Shear modulus, mean nearest-neighbour distance and Poisson's ratio of crystals that contain palladium

The shear modulus, mean nearest-neighbour distance and Poisson's ratio shown here for 10 crystals that contain palladium were obtained by calculation, with MEAM as the method and LAMMPS 22 Jul 2025 as the program.

```
crystal,shear modulus (GPa),mean nearest-neighbour distance (Å),Poisson's ratio
Ni4Pd (C2/m),77,2.500,0.320
Pd4Mo (I4/m),59,2.749,0.373
Ni2Pd (CdI2 type),72,2.546,0.329
Ni4Pd (R-3m),79,2.509,0.316
Pd8Mo (I4/mmm),56,2.747,0.378
Co5Pd (P4/mmm),102,2.513,0.297
Co5Pd3 (C2/m),104,2.576,0.329
Co4Pd (I4/mmm),105,2.517,0.295
FePd (WC type),45,2.669,0.381
FePd3 (Pmmn),46,2.691,0.376
```

On the whole, crystals with a higher shear modulus have a lower Poisson's ratio, though there are exceptions. The tendency does not always hold. For Co5Pd3 the shear modulus is 104 GPa, for Ni4Pd (R-3m) it is 79 GPa. The Poisson's ratio of Co5Pd3 is 0.329, which is higher than the 0.316 of Ni4Pd (R-3m). Grouping by whether they contain cobalt, we find a mean Poisson's ratio of 0.307 for the 3 that do and 0.353 for those that do not. Of all the crystals listed, FePd has the highest Poisson's ratio (0.381) and Co4Pd the lowest (0.295).